Here we look at 8 crystals of space group C2/m. Their band gaps were calculated with rev-vdW-DF2, using CP2K, and are collected in the table. The atomic positions and cell shapes come from an earlier relaxation with r2SCAN+D3(BJ). Unlike the other columns, the mean atomic mass comes straight from the formula and not from the calculations.

| crystal | mean atomic mass (u) | band gap (eV) |
|---|---|---|
| HfPtSe4 | 115 | 0.00 |
| TiGeTe6 | 111 | 0.32 |
| W2Se3S | 106 | 0.91 |
| TiPt3Se8 | 105 | 0.00 |
| WMoSe4 | 99 | 0.90 |
| HfSeS | 97 | 0.61 |
| HfTaNb2S8 | 67 | 0.00 |
| NbMoS4 | 53 | 0.00 |

For this set, the mean atomic mass and the band gap appear to be unrelated. A mean band gap of 0.48 eV is found for the 5 crystals that contain selenium, and one of 0.11 eV for the rest.